# Status of the maximum gap near the Fermi level and maximum atomic spin moment calculations for point defects in crystals that contain aluminium

The table below lists the maximum gap near the Fermi level and maximum atomic spin moment I have calculated so far for 9 point defects in crystals that contain aluminium, using HSE06 in the unnamed plane-wave code. The crystal structures used here had already been relaxed with PBEsol before I ran these calculations.

| crystal | crystal structure | defect | max. gap near the Fermi level (eV) | max. spin moment of an atom (μB) |
|---|---|---|---|---|
| MnZnAl4Te8 | C2 | Li interstitial, cell of 29 atoms | 1.430 | 4.3 |
| AlGa2InO6 | Cm | Zn-doped, cell of 40 atoms | 2.834 | 0.6 |
| ScAl2N3 | P6_3mc | Hg-doped, cell of 36 atoms | 3.115 | 0.2 |
| NbAlO4 | Pnc2 | Si-doped, cell of 24 atoms | 3.580 | 0.2 |
| AlIn2SbP2 | Imm2 | In vacancy (next to 4 P), cell of 29 atoms | 0.828 | 0.1 |
| AlGaO3 | R3c | Pb-doped, cell of 40 atoms | 2.458 | 0.1 |
| LiAlO2 | P4_12_12 | Sn-doped, cell of 32 atoms | 3.695 | 0.1 |
| Al3InP4 | I-42m | Al vacancy (site 2 of 2), cell of 31 atoms | 1.546 | 0.1 |
| AlGa3In4N8 | Cm | N vacancy (site 2 of 8), cell of 31 atoms | 1.692 | 0.1 |

Sn-doped LiAlO2 comes out with the largest maximum gap near the Fermi level in the table, 3.695 eV, while the smallest maximum gap near the Fermi level, 0.828 eV, belongs to the In vacancy in AlIn2SbP2. I looked for a trend between maximum atomic spin moment and maximum gap near the Fermi level but found none that is clear in these data.